**Computed minimum direct gap and bulk modulus across crystals of two elements**

Below are 8 crystals of two elements with their minimum direct gap and bulk modulus. All values were calculated with r2SCAN using VASP.

| crystal | structure | minimum direct gap (eV) | bulk modulus (GPa) |
|---|---|---|---|
| KI | CsCl type | 4.405 | 14.76 |
| CuCl | zinc blende | 0.954 | 57.04 |
| AlSb | Pa-3 | 0.318 | 54.52 |
| MgS | R3m | 4.159 | 60.99 |
| ScN | zinc blende | 2.812 | 147.72 |
| BeSe | NiAs type | 2.989 | 93.32 |
| CsAu | CsCl type | 1.878 | 14.02 |
| AgBr | rock salt | 3.183 | 45.95 |

Values of minimum direct gap range from 0.318 eV for AlSb to 4.405 eV for KI. Sorting by bulk modulus does not bring the minimum direct gap into any clear order.